### Calculated density and volume per atom of crystals of four elements

For 12 crystals of four elements, the density and volume per atom given in the table were obtained from PBE calculations performed with VASP.

<table>
<tr><th>crystal</th><th>structure</th><th>density (g/cm³)</th><th>volume per atom (Å³)</th></tr>
<tr><td>HfTa2Nb2C5</td><td>Imm2</td><td>11.4</td><td>11.470</td></tr>
<tr><td>FeCoNiPd</td><td>P31m</td><td>9.4</td><td>12.420</td></tr>
<tr><td>Zr2PtWSi4</td><td>Pm</td><td>8.4</td><td>16.627</td></tr>
<tr><td>La2AlTlO6</td><td>P4/mmm</td><td>7.4</td><td>13.591</td></tr>
<tr><td>NaLaIrO4</td><td>I4mm</td><td>7.3</td><td>13.607</td></tr>
<tr><td>SnPb2TeS2</td><td>Immm</td><td>6.9</td><td>28.873</td></tr>
<tr><td>Zn2GaCoN</td><td>P4/mmm</td><td>6.8</td><td>13.438</td></tr>
<tr><td>KLuZr2O6</td><td>Pmm2</td><td>5.4</td><td>15.056</td></tr>
<tr><td>BaSc2ZrO6</td><td>R32</td><td>5.0</td><td>13.634</td></tr>
<tr><td>Be3Cd3Se5S</td><td>P3m1</td><td>4.8</td><td>22.651</td></tr>
<tr><td>NbV2MoS8</td><td>Pmmm</td><td>4.1</td><td>18.645</td></tr>
<tr><td>Rb2HfI2Cl4</td><td>I4/mmm</td><td>3.7</td><td>37.051</td></tr>
</table>

A lower density is mostly found in crystals whose volume per atom is larger. This trend does not hold for every pair, however. Of Zr2PtWSi4 and Zn2GaCoN, Zr2PtWSi4 has the larger volume per atom (16.627 Å³ against 13.438 Å³), yet its density (8.4 g/cm³) is higher than that of Zn2GaCoN (6.8 g/cm³). That Zr2PtWSi4 is denser than Zn2GaCoN even though its atoms occupy more room is explained by the mean atomic mass, which is 84.2 u for Zr2PtWSi4 against 54.7 u for Zn2GaCoN. Averaged over the 3 crystals that contain sulfur, the volume per atom is 23.390 Å³, compared with 16.322 Å³ for the others.

PBE usually gives volumes slightly larger than measured ones, and hence densities that are slightly too low.